Here we compare 9 crystals of two elements by their c-axis Drude plasma energy, mean nearest-neighbour distance and basal-plane product of resistivity and mean free path. All values come from calculations with PBEsol in the unnamed plane-wave code.

| crystal | structure | c-axis Drude plasma energy (eV) | mean nearest-neighbour distance (Å) | basal-plane product of resistivity and mean free path (×10⁻¹⁶ Ω m²) |
|---|---|---|---|---|
| LiPd | WC type | 3.46 | 2.6095 | 7.6 |
| InPd3 | I4/mmm | 6.30 | 2.7730 | 12.7 |
| CuPd2 | I4/mmm | 5.62 | 2.6059 | 6.5 |
| PtRu2 | P-62m | 6.05 | 2.6689 | 7.3 |
| AlAg | I4_1/amd | 7.44 | 2.8129 | 8.1 |
| IrRu | R-3m | 9.58 | 2.6848 | 3.9 |
| MoGe | WC type | 4.22 | 2.5565 | 24.2 |
| Ni2C | I4/mcm | 2.07 | 2.0637 | 16.9 |
| AgSn | P-3m1 | 8.90 | 2.9017 | 7.5 |

The smallest mean nearest-neighbour distance belongs to Ni2C (2.0637 Å), the largest mean nearest-neighbour distance to AgSn (2.9017 Å). Crystals with a higher c-axis Drude plasma energy mostly have a larger mean nearest-neighbour distance as well. Compare IrRu with AlAg: the c-axis Drude plasma energy is 9.58 eV for IrRu and 7.44 eV for AlAg, while the mean nearest-neighbour distance is 2.6848 Å and 2.8129 Å. So the crystal with the higher c-axis Drude plasma energy here has the smaller mean nearest-neighbour distance.